Computed minimum direct gaps for crystals that contain tungsten

This table gives calculated minimum direct gaps for 7 crystals that contain tungsten. The calculations used G0W0@r2SCAN and were run in VASP 6.6.1. The calculations start from structures previously relaxed with r2SCAN. As a quantity determined by the formula, the mean atomic mass is not among the calculated results.

```
crystal	minimum direct gap (eV)	mean atomic mass (u)
BaWO4 (I4_1/a)	7.290	64.2
CaWO4 (I4_1/a)	6.335	48.0
BaWS4 (I4_1/a)	3.031	74.9
BaWSe4 (I4_1/a)	2.221	106.2
CaWS4 (I4_1/a)	2.166	58.7
CaWSe4 (I4_1/a)	1.468	90.0
W3MoO12 (I4mm)	1.093	52.5
```

A trend linking the mean atomic mass to the minimum direct gap cannot be discerned among these values. The largest minimum direct gap belongs to BaWO4 (7.290 eV), the smallest to W3MoO12 (1.093 eV). A mean minimum direct gap of 4.906 eV is found for the 3 crystals that contain oxygen, against 2.221 eV for all others in the table.